# Refractive indices at 589 nm in a set of crystals that contain aluminium

We used VASP with HSE06+BSE to calculate the refractive indices at 589 nm of 6 crystals that contain aluminium. The table shows what came out. All crystal structures come from an earlier relaxation with r2SCAN. The mean atomic mass in the table is not a calculated result, since it follows directly from the formula.

```
crystal	structure	mean atomic mass (u)	refractive index at 589 nm
AlN	wurtzite	20.5	2.123
TaNbAl2O8	P2	38.0	2.243
AlAgO2	R-3m	41.7	2.487
LaAlO3	R-3c	42.8	2.155
ScAl2Ag3O6	C2/m	43.2	2.515
Sc2AlAg3O6	C2/m	44.7	2.496
```

In general, the refractive index at 589 nm and the mean atomic mass go up together, although not in every case. TaNbAl2O8 and LaAlO3 depart from this pattern. The refractive index at 589 nm is higher for TaNbAl2O8 (2.243) than for LaAlO3 (2.155), yet the mean atomic mass of TaNbAl2O8, at 38.0 u, is lower than the 42.8 u found for LaAlO3.

The refractive index at 589 nm ranges from 2.123 for AlN up to 2.515 for ScAl2Ag3O6. For the 3 crystals in the table that contain silver, the mean refractive index at 589 nm comes to 2.499. For all the others it is 2.174.